Computed values of elastic constant C13, shear modulus and Poisson's ratio for crystals that contain cadmium

The following table holds calculated elastic constant C13, shear modulus and Poisson's ratio for 15 crystals that contain cadmium. The calculations used PBEsol and were run in the unnamed code.

| crystal | structure | C13 (GPa) | shear modulus (GPa) | Poisson's ratio |
|---|---|---|---|---|
| Mg2Cd2HgTe5 | R3m | 27 | 13 | 0.351 |
| CdO | P4_2/mnm | 98 | 14 | 0.429 |
| Cd3Te2Se | P3m1 | 31 | 14 | 0.353 |
| ZnCd5Se3S3 | P3m1 | 41 | 18 | 0.361 |
| Mg2ZnCdS4 | P3m1 | 45 | 19 | 0.358 |
| CdAs2 | I4_122 | 37 | 20 | 0.303 |
| MgCdSe2 | P-3m1 | 42 | 22 | 0.353 |
| Zn2Cd2SeS3 | R3m | 44 | 23 | 0.344 |
| Zn3Cd2SeS4 | I-4m2 | 59 | 24 | 0.343 |
| Y4CdAgHg2 | R-3m | 44 | 30 | 0.319 |
| Cd2SnS3 | P-3m1 | 58 | 31 | 0.320 |
| BaCd2P2 | P-3m1 | 33 | 35 | 0.250 |
| AlCd2Cu5 | I4/mmm | 117 | 44 | 0.342 |
| In2CdSiO6 | R-3 | 73 | 71 | 0.305 |
| HfCdO3 | R3c | 130 | 74 | 0.321 |

With 74 GPa, HfCdO3 has the highest shear modulus of all, while the shear modulus of Mg2Cd2HgTe5, 13 GPa, is the lowest in the table. The shear modulus and the Poisson's ratio mostly move in opposite directions: crystals with a higher shear modulus usually show a lower Poisson's ratio. AlCd2Cu5 and CdAs2 go against this tendency: AlCd2Cu5 has the higher shear modulus of the two (44 GPa against 20 GPa), yet its Poisson's ratio, 0.342, is higher than that of CdAs2, 0.303. The 3 crystals that contain oxygen have a mean shear modulus of 53 GPa, the others one of 24 GPa. Whether every one of these crystals can actually be made is not settled by such calculations. Some are known only on paper.